Listed below are 10 crystals of space group Immm together with their volume per atom and density. Each value is the result of a PBE calculation performed in the unnamed code.

| crystal | volume per atom (Å³) | density (g/cm³) |
|---|---|---|
| HfSi3O8 | 9.30 | 5.8 |
| Mg3Cu2O5 | 9.68 | 4.8 |
| Ni5Pd2 | 12.29 | 9.8 |
| HfSn3O8 | 12.68 | 7.2 |
| Fe2CoPt | 12.82 | 11.8 |
| TaNbO5 | 14.09 | 6.0 |
| Na2PtO2 | 14.11 | 6.4 |
| NiRu2Si6 | 14.37 | 5.5 |
| Ba2PdO3 | 17.84 | 6.7 |
| Zr2TiSe6 | 22.90 | 5.7 |

No crystal in the table exceeds the volume per atom of Zr2TiSe6, which is 22.90 Å³, and none falls below that of HfSi3O8, which is 9.30 Å³. In this table, the volume per atom shows no clear dependence on the density. For each crystal, the density follows from the mean atomic mass in u divided by the volume per atom in Å³, multiplied by 1.6605 to convert to g/cm³. For HfSi3O8 and Zr2TiSe6, the density values of 5.8 g/cm³ and 5.7 g/cm³ are nearly equal, whereas the volume per atom values of 9.30 Å³ and 22.90 Å³ are not.